The following table holds the electron affinity, band gap and ionisation energy of 12 sheets that contain selenium. The values come from calculations in VASP with SCAN. The structures used here come from a prior relaxation with PBEsol.

```
crystal      electron affinity (eV)  band gap (eV)  ionisation energy (eV)
SnSe                          3.326          0.900                   4.226
GeSe                          3.326          0.995                   4.321
Sn2SeS                        3.222          1.141                   4.363
Ge2SeS                        3.232          1.202                   4.434
WMoSe4                        3.712          1.664                   5.376
Bi3SbTe3Se3                   4.804          0.591                   5.395
GaIn5Te5Se                    4.173          1.491                   5.664
GaIn5Te4Se2                   3.777          1.916                   5.694
BiSbSe3                       4.947          0.763                   5.710
Bi3SbSe6                      4.993          0.923                   5.917
GeSnSe3S                      5.659          0.470                   6.129
Al6Se5S                       3.852          2.358                   6.210
```

As a tendency, the crystals with the larger electron affinities also have the higher ionisation energies. Compared with Al6Se5S, BiSbSe3 has a larger electron affinity (4.947 eV against 3.852 eV) but an ionisation energy that is lower (5.710 eV against 6.210 eV). This pair runs against the tendency.